Calculated Debye temperature, band gap, shear modulus and elastic constant C44 of crystals of space group P-43m

Using the unnamed code with PBE, I calculated the Debye temperature, band gap, shear modulus and elastic constant C44 of 11 crystals of space group P-43m, and these are the values.

| crystal | elastic Debye temperature (K) | band gap (eV) | shear modulus (GPa) | C44 (GPa) |
|---|---|---|---|---|
| SnC7 | 999.90 | 1.42 | 193.3 | 204 |
| SiSn3C4 | 543.09 | 1.60 | 99.6 | 130 |
| GaIn3N4 | 410.68 | 0.00 | 60.7 | 88 |
| GeSn4C3 | 362.68 | 0.00 | 54.3 | 67 |
| Si7Sn | 498.67 | 0.21 | 53.4 | 64 |
| Si3As4 | 358.79 | 0.43 | 38.5 | 46 |
| SiGe4Sn3 | 279.24 | 0.00 | 33.2 | 41 |
| GePb4C3 | 224.68 | 0.00 | 31.6 | 39 |
| ZnCd3Se4 | 198.78 | 0.61 | 17.4 | 24 |
| Cu4SO | 123.29 | 1.15 | 4.3 | 3 |
| Ag4SO | 57.82 | 0.72 | 1.4 | 1 |

Averaged over the 3 crystals that contain germanium, the band gap is 0.00 eV, against 0.77 eV for the rest. The Debye temperature and the band gap do not appear to be related in any clear way here.

Band gaps calculated with PBE are usually smaller than measured ones.